**Substitution energy and distance to the site's neighbours of point defects in crystals that contain mercury**

The table lists the substitution energy and distance to the site's neighbours of 10 point defects in crystals that contain mercury. All values were calculated with r2SCAN in VASP.

```
crystal       crystal structure                      defect  substitution energy (eV)  mean distance to neighbours (Å)
Cd2HgF6                   P-3m1  In-doped, cell of 36 atoms                    -0.853                            2.219
Hg3TeS2                    P3m1  In-doped, cell of 24 atoms                    -0.768                            2.620
ZnHgSeS                    Pmm2  In-doped, cell of 32 atoms                    -0.312                            2.566
ZnHgSn2Sb4                  I-4  In-doped, cell of 32 atoms                    -0.213                            2.829
Hg3Te2S                    P3m1   V-doped, cell of 24 atoms                    -0.177                            2.696
HgPt2Se3                  P-3m1  In-doped, cell of 36 atoms                     0.361                            2.683
Hg2Pt                    P4/mmm  Ni-doped, cell of 24 atoms                     0.507                            2.779
Hg4Se3S                    P3m1  Sb-doped, cell of 32 atoms                     1.191                            2.710
ZnHgSe2                    P3m1  Sb-doped, cell of 32 atoms                     1.508                            2.666
Cd3Hg2Te3Se2                R3m  Bi-doped, cell of 30 atoms                     2.048                            2.833
```

For substitution energy, Bi-doped Cd3Hg2Te3Se2 stands at the top with 2.048 eV. In-doped Cd2HgF6 stands at the bottom with -0.853 eV. In most cases, a larger distance to the site's neighbours goes with a higher substitution energy. An exception is In-doped ZnHgSn2Sb4. Its distance to the site's neighbours of 2.829 Å is larger than the 2.666 Å of Sb-doped ZnHgSe2. Its substitution energy of -0.213 eV is lower than the 1.508 eV of Sb-doped ZnHgSe2.